The band gaps of 12 crystals that contain nitrogen were calculated with r2SCAN+rVV10. The program was VASP. The results are in the table. Structure relaxation was done earlier, with PBEsol. Note the mean atomic mass column. It is taken from the formula, not from the calculations.

```
crystal        structure  band gap (eV)  mean atomic mass (u)
Zr3CN2            I4/mmm            0.0                  52.3
Zr2Hf2Nb2C3N3         Pm            0.0                  66.9
ZrHf2WN4            P2/m            0.0                  86.0
CsCuSnN2           P-4m2            0.0                  68.6
In4N3Cl3              Cm            0.3                  60.8
Ca3BiN             Pm-3m            0.6                  68.6
Sc3AlGaN5             Cm            1.2                  30.2
Ti2SN2            Cmc2_1            1.6                  31.2
YAlGaN3               Cm            2.7                  37.9
Y2AlGa3N6             P1            2.8                  41.5
ScAlGaN3              Cc            3.6                  30.6
GaAl3N4            P-43m            3.9                  25.8
```

Sc3AlGaN5 and ScAlGaN3 have nearly the same mean atomic mass, 30.2 u and 30.6 u. Their band gap differs clearly: 1.2 eV against 3.6 eV. Crystals with a higher mean atomic mass mostly have a smaller band gap. Not every pair follows the trend. Take Ca3BiN and Zr3CN2, with a mean atomic mass of 68.6 u and 52.3 u. The band gap values are 0.6 eV and 0.0 eV. So the band gap of Ca3BiN is larger, against the trend. Y2AlGa3N6 and Sc3AlGaN5 give a second exception. Y2AlGa3N6 has the higher mean atomic mass, 41.5 u against 30.2 u. Yet its band gap is larger, at 2.8 eV against 1.2 eV for Sc3AlGaN5.